We calculated the band gap, ionisation energy and electron affinity of 13 films with (110) faces. The method was PBE+D4, and the program was VASP. The results fill the table below. A separate method, PBEsol, was used earlier to relax the crystal structures.

```
crystal,crystal structure,film,band gap (eV),ionisation energy (eV),electron affinity (eV)
In2O3(110),C2/m,12.7 Å,0.99,5.948,4.961
Hg2TeSe(110),Pmc2_1,7.7 Å,0.64,5.030,4.391
GaP(110),–,"10 Å, P at the surface",0.94,5.303,4.361
GaN(110),–,"11 Å, Ga at the surface",1.58,5.751,4.176
InP(110),–,"8 Å, P at the surface",1.33,5.215,3.889
In2SbAs(110),–,"9 Å, Sb at the surface",0.64,4.425,3.782
Al2Ga5N7(110),–,"11 Å, Al at the surface",1.66,5.423,3.762
ZnSe(110),zinc blende,8.0 Å,1.97,5.663,3.696
AlN(110),rock salt,11.5 Å,1.17,4.530,3.356
MgZnO2(110),P4/mmm,6.4 Å,1.20,4.434,3.233
CaSO4(110),F-43m,12.0 Å,4.79,7.305,2.514
Rb2IBr(110),P4/mmm,7.1 Å,4.12,5.732,1.608
RbBr(110),CsCl type,8.6 Å,3.58,5.096,1.519
```

- Crystals with a larger band gap mostly have a smaller electron affinity. The rule is not strict, though.
- GaN(110) and AlN(110) go against the trend. The band gap is 1.58 eV for GaN(110) and 1.17 eV for AlN(110). But the electron affinity is 4.176 eV for GaN(110) and 3.356 eV for AlN(110), so it is larger for GaN(110).
- 3 crystals in the table contain indium. Their mean electron affinity is 4.211 eV. For the rest, it is 3.262 eV.